## Computed ionisation energy, surface energy and band gap of films that contain arsenic

Below you will find 10 films that contain arsenic with their ionisation energy, surface energy and band gap, all of them computed with PBE in SIESTA.

| crystal | crystal structure | film | ionisation energy (eV) | surface energy (J/m²) | band gap (eV) |
|---|---|---|---|---|---|
| Ga3AsPN(11-20) | P3m1 | 3.7 Å | 5.473 | 0.3 | 2.2 |
| In5Sb4As(100) | I-4m2 | 9.3 Å | 4.492 | 0.4 | 0.7 |
| GaInAs2(11-20) | R3m | 4.2 Å | 5.103 | 0.4 | 1.7 |
| AlGa3InAs5(010) | Cm | 4.1 Å | 5.186 | 0.5 | 1.8 |
| In3AsPN(11-20) | P3m1 | 6.1 Å | 4.724 | 0.5 | 0.4 |
| Ga2In3As2P3(010) | Cm | 8.3 Å | 5.038 | 0.5 | 1.3 |
| BaZn2As2(101) | I4/mmm | 3.9 Å | 3.758 | 0.6 | 0.9 |
| Al2SbAs(100) | P-4m2 | 14.8 Å | 4.714 | 0.6 | 0.5 |
| BaGa2As2(010) | P2_1/c | 20.2 Å | 4.054 | 0.8 | 0.7 |
| NaBeAs(11-20) | P6_3/mmc | 7.6 Å | 4.422 | 1.0 | 1.6 |

Of all the crystals here, NaBeAs(11-20) has the highest surface energy (1.0 J/m²), while Ga3AsPN(11-20) has the lowest (0.3 J/m²). Looking down the columns, the crystals with the higher surface energy usually have the lower ionisation energy. AlGa3InAs5(010) and In5Sb4As(100) go against this. The surface energy of AlGa3InAs5(010) is higher (0.5 J/m² against 0.4 J/m²), but its ionisation energy is higher than that of In5Sb4As(100) (5.186 eV against 4.492 eV). For the 5 crystals that contain indium, the average surface energy is 0.5 J/m². For all the others it is 0.7 J/m².